**Table of density, formation energy and effective electron mass for crystals that contain phosphorus**

The following table gives calculated values of density, formation energy and effective electron mass for 16 crystals that contain phosphorus. All calculations used PBEsol and were run in VASP.

```
crystal            density (g/cm³)  formation energy (eV/atom)  electron mass (mₑ)
AlIn3As2P2 (Pm)                4.8                     −0.2654                0.04
CaMgPb2P4 (I-4)                4.4                     −0.1232                0.11
AlGaIn4P6 (P1)                 4.4                     −0.2801                0.09
Li2Zn2AsP (P-4m2)              4.3                     −0.5216                0.29
AgPS2 (R-3)                    4.2                     −0.1467                1.71
Ga3InB2P6 (P-4m2)              4.2                     −0.1504                0.27
TaVP2O10 (Amm2)                4.1                     −2.1505                2.29
KCdP (P4/nmm)                  4.0                     −0.3542                0.11
Al3GaAs3P (R3m)                3.8                     −0.4312                0.33
Al3In2AsP4 (R3m)               3.7                     −0.3847                0.35
Mg3P2O8 (R-3m)                 3.5                     −2.5647                0.42
LiGePO4 (I-4)                  3.1                     −1.9578                3.93
Ca2PBr (R-3m)                  3.0                     −1.6368                0.44
ScAl2GaP4 (Pm)                 2.8                     −0.5734                0.36
KPH2SeO3 (Cm)                  2.8                     −1.5454                0.43
SrLiAl3P4 (P-43m)              2.5                     −0.5328                0.21
```

The formation energy and the density tend to rise together: where the formation energy is higher, the density is usually higher too. Compare SrLiAl3P4 and TaVP2O10: the formation energy is −0.5328 eV/atom for SrLiAl3P4 and −2.1505 eV/atom for TaVP2O10, so SrLiAl3P4 has the higher formation energy. Its density, however, is lower: 2.5 g/cm³ against 4.1 g/cm³. Likewise, ScAl2GaP4 has a higher formation energy than Mg3P2O8, −0.5734 eV/atom against −2.5647 eV/atom, while the density of ScAl2GaP4 is lower than that of Mg3P2O8, 2.8 g/cm³ against 3.5 g/cm³. The mean density is 4.3 g/cm³ over the 4 crystals that contain indium and 3.5 g/cm³ over the rest.